Calculated band gaps of crystals of space group Fm-3m

For 6 crystals of space group Fm-3m, the table gives the band gaps as calculated with r2SCAN. The calculations were run in GPAW. Before these calculations, the structures had been relaxed with a different method, PBE. The mean atomic mass follows from the formula of each crystal, so it is known before any calculation is run.

```
crystal,mean atomic mass (u),band gap (eV)
Cs2LiLaCl6,62.44,5.2
Cs2InAgBr6,96.79,0.7
Ba2TiSnO6,53.72,3.2
Cs2InAuBr6,105.70,0.0
Cs2InCuBr6,92.36,0.0
Sr2HfTiO6,49.76,2.9
```

In this table, a larger band gap mostly goes along with a lower mean atomic mass. One exception is Cs2LiLaCl6 compared with Sr2HfTiO6: its band gap is larger, 5.2 eV against 2.9 eV, but its mean atomic mass of 62.44 u is higher than the 49.76 u of Sr2HfTiO6. The 3 crystals that contain indium have a mean band gap of 0.2 eV, against 3.8 eV for the rest. The band gap does not move in a single direction along the series Cs2InCuBr6 0.0 eV, Cs2InAgBr6 0.7 eV, Cs2InAuBr6 0.0 eV. In this series, one element moves down a group while the rest stay the same.